A table of change in volume per atom and distance to the site's neighbours for point defects in crystals that contain nitrogen

The table below lists the change in volume per atom and distance to the site's neighbours of 8 point defects in crystals that contain nitrogen, all calculated with PBEsol in VASP.

\begin{tabular}{lrrrr}
\hline
crystal & crystal structure & defect & change in volume (\%) & mean distance to neighbours (Å) \\
\hline
ZrN & rock salt & 12.5\% B & 2.4 & 2.31 \\
MgSnN2 & P-6m2 & O-doped, cell of 32 atoms & 1.0 & 2.21 \\
ZrWN2 & P-6m2 & Hf-doped, cell of 32 atoms & -0.2 & 2.11 \\
HfWN2 & P-6m2 & Cl-doped, cell of 36 atoms & 3.0 & 2.49 \\
Ge2SiN4 & P2\_1/m & Al-doped, cell of 28 atoms & 0.3 & 1.84 \\
YSc2N3 & C2/c & 16.7\% C & 1.8 & 2.35 \\
BN & zinc blende & C-doped, cell of 54 atoms & 0.6 & 1.58 \\
MgGa2GeN4 & Pmm2 & In-doped, +2\% biaxial strain in the (001) plane, cell of 32 atoms & 2.2 & 2.12 \\
\hline
\end{tabular}

Of all the crystals listed, Cl-doped HfWN2 has the largest distance to the site's neighbours (2.49 Å) and C-doped BN the smallest (1.58 Å). On the whole, crystals with a larger distance to the site's neighbours also tend to have a larger change in volume per atom, although the trend is not without exceptions. A counterexample is Hf-doped ZrWN2, whose distance to the site's neighbours (2.11 Å) is larger than that of C-doped BN (1.58 Å) but whose change in volume per atom (-0.2 %) is smaller than the value for C-doped BN (0.6 %). Although the distance to the site's neighbours is almost identical for Hf-doped ZrWN2 (2.11 Å) and In-doped MgGa2GeN4 (2.12 Å), the change in volume per atom is -0.2 % for the former and 2.2 % for the latter.